Below are 13 crystals of space group P3m1 with their elastic constant C13 and elastic constant C11, calculated with SevenNet-l3i5 using SevenNet 0.13.0. No calculation was needed for the mean atomic mass. It is fixed by each formula.

| crystal | C13 (GPa) | mean atomic mass (u) | C11 (GPa) |
|---|---|---|---|
| Mg4SiGeO8 | 61 | 23 | 164 |
| LuYSc2O6 | 101 | 45 | 250 |
| LaY2TiO6 | 109 | 46 | 125 |
| Al2InAs3 | 36 | 66 | 102 |
| MoGeSnC | 69 | 75 | 116 |
| In4AsP3 | 32 | 78 | 98 |
| CrW7N8 | 117 | 91 | 345 |
| Ta2NbWP4 | 191 | 95 | 308 |
| HfTa3C2N2 | 208 | 97 | 394 |
| Hf3Al2W3C4 | 141 | 99 | 229 |
| Ni2Pt2SiGe | 132 | 101 | 254 |
| CoPt2W2Si4 | 169 | 103 | 199 |
| CoIrRu | 106 | 117 | 509 |

The elastic constant C13 mostly goes up with the elastic constant C11. CoIrRu and CoPt2W2Si4 run the other way. The elastic constant C11 of CoIrRu, at 509 GPa, is higher than the 199 GPa of CoPt2W2Si4, yet the elastic constant C13 of CoIrRu is lower, at 106 GPa against 169 GPa. The highest elastic constant C11 belongs to CoIrRu (509 GPa), the lowest elastic constant C11 to In4AsP3 (98 GPa).